### Calculated Young's modulus and lattice parameter a for crystals of space group C2 that contain oxygen

We calculate the Young's modulus and lattice parameter a of 8 crystals of space group C2 that contain oxygen with r2SCAN, running the unnamed code, and collect the results in this table.

```
crystal    Young's modulus (GPa)  a (Å)
ScAlSi2O7                 213.61  6.307
ScGaSi2O7                 203.61  6.365
ScInSi2O7                 191.60  6.591
Sn3CO8                    128.29  5.868
Si3CO8                    111.38  6.548
Si3SnO8                    46.39  7.153
Sn2CO6                     44.20  7.674
Ge2SnO6                    41.46  9.171
```

Crystals with a higher Young's modulus mostly have a smaller lattice parameter a. Compare ScGaSi2O7 with Sn3CO8: ScGaSi2O7 has a higher Young's modulus (203.61 GPa against 128.29 GPa), and still its lattice parameter a is larger (6.365 Å against 5.868 Å).